Listed are 7 single layers that contain sulfur with their effective hole mass and electron affinity, as calculated by LDA in SIESTA. The geometries were taken from an earlier relaxation with PBEsol.

| crystal | hole mass (mₑ) | electron affinity (eV) |
|---|---|---|
| Sb2S3 | 2.11 | 4.42 |
| PtSnSe2S2 | 0.38 | 4.94 |
| ZrHfS4 | 0.23 | 5.44 |
| HfSeS | 0.17 | 5.51 |
| ZrPtSn2Se4S4 | 0.43 | 5.54 |
| SnSeS | 0.38 | 5.59 |
| HfSn3Se4S4 | 0.41 | 6.16 |

The largest electron affinity in the table is found for HfSn3Se4S4 (6.16 eV), the smallest for Sb2S3 (4.42 eV). No clear relation between the effective hole mass and the electron affinity is found in this table. The 3 crystals that contain hafnium have a mean electron affinity of 5.70 eV, the others one of 5.12 eV.